# Calculated mean nearest-neighbour distance and density for crystals of three elements

For this exercise we calculated the mean nearest-neighbour distance and density of 7 crystals of three elements with MACE-MPA-0, using MACE 0.3.16, and collected the results in the table. Mind that the mean atomic mass was not calculated in the same sense as the other columns: it is fixed by the chemical formula.

```
crystal   structure  mean atomic mass (u)  mean nearest-neighbour distance (Å)  density (g/cm³)
TaNbW2         P2/m                160.38                               2.8014             15.7
VWSi4          F222                 57.85                               2.5035              7.3
Rb2ZrCl6      Fm-3m                 52.76                               2.7629              2.7
CaNi2P2      I4/mmm                 43.88                               2.4259              5.1
Sc3GaN4        R-3m                 32.58                               2.2024              4.9
InCuPd         P3m1                 94.93                               2.6621              9.7
Lu2CdHg     Heusler                165.74                               3.1676             11.2
```

Compare the mean atomic mass with the density: where one is higher, the other is usually higher too. Compare Rb2ZrCl6 with CaNi2P2. Although Rb2ZrCl6 has the higher mean atomic mass of the two (52.76 u against 43.88 u), its density of 2.7 g/cm³ is lower than the 5.1 g/cm³ of CaNi2P2. Why is Rb2ZrCl6 less dense than CaNi2P2 when its atoms are heavier? Density is the mean atomic mass divided by the volume per atom, and the volume per atom of Rb2ZrCl6, 32.3 Å³, is well above the 14.3 Å³ of CaNi2P2. That is the full explanation.